### Distance to the site's neighbours and change in volume per atom for a set of point defects in crystals that contain iron

The distance to the site's neighbours and change in volume per atom given below were computed for 9 point defects in crystals that contain iron at the PET-OMat-S level, with UPET 0.3.1 used for all runs.

| crystal | crystal structure | defect | mean distance to neighbours (Å) | change in volume (%) |
|---|---|---|---|---|
| FeCoNiPt | Pmmm | 12.5% Pd | 2.6534 | 1.3 |
| FeNi3 | Cu3Au type | Ti-doped, cell of 32 atoms | 2.5483 | 1.3 |
| Fe2Ni9Pt | P4/mmm | 5.56% Cu | 2.5243 | 0.5 |
| KFe2As2 | I4/mmm | Zn-doped, cell of 25 atoms | 2.5218 | 2.4 |
| Ti3Fe5 | Im-3m | 16.7% Co | 2.4968 | 0.2 |
| Mn3Fe3Si2 | R3m | 8.33% Cr | 2.4066 | -0.1 |
| FeCu2SnS4 | Fmm2 | Ge-doped, cell of 32 atoms | 2.3318 | -1.7 |
| LaFe4P12 | Im-3 | 12.5% Mn | 2.3000 | 0.8 |
| FeB | Pnma | 12.5% Co | 2.1303 | -0.4 |

In terms of change in volume per atom, Zn-doped KFe2As2 comes out on top with 2.4 %, and Ge-doped FeCu2SnS4 at the bottom with -1.7 %. Change in volume per atom and distance to the site's neighbours follow each other loosely: the crystals with a larger change in volume per atom are mostly those with a larger distance to the site's neighbours. A counterexample is given by LaFe4P12 with 12.5% Mn and Ti3Fe5 with 16.7% Co. Although LaFe4P12 with 12.5% Mn has the larger change in volume per atom (0.8 % against 0.2 %), a smaller distance to the site's neighbours is obtained for it (2.3000 Å against 2.4968 Å).